For 7 crystals that contain tungsten, the table gives densities of states near the Fermi level. The values come from optB86b-vdW calculations run in VASP 6.6.1. Before these calculations, all structures had been relaxed with PBEsol. Unlike the other columns, the mean atomic mass needs no calculation beyond the formula.

| crystal | structure | mean atomic mass (u) | DOS within 0.2 eV of the Fermi level (states/eV per atom) |
|---|---|---|---|
| ZrWTe8 | P422 | 129.59 | 0.28 |
| W3Si4Ge2 | Fmm2 | 89.90 | 0.12 |
| ZrHfWMo3 | R3m | 123.57 | 0.52 |
| WMo | Amm2 | 139.90 | 0.54 |
| WMoSi2Ge2 | C2/m | 80.20 | 0.13 |
| WN | WC type | 98.92 | 0.50 |
| Nb2WMo2 | R-3m | 112.31 | 0.53 |

On the whole, mean atomic mass follows density of states near the Fermi level: where the density of states near the Fermi level is higher, the mean atomic mass tends to be higher. Nb2WMo2 and ZrWTe8 go against this: Nb2WMo2 has the higher density of states near the Fermi level of the two (0.53 states/eV per atom against 0.28 states/eV per atom), yet its mean atomic mass is lower, 112.31 u against 129.59 u. At the top of the range in density of states near the Fermi level stands WMo with 0.54 states/eV per atom. At the bottom stands W3Si4Ge2 with 0.12 states/eV per atom.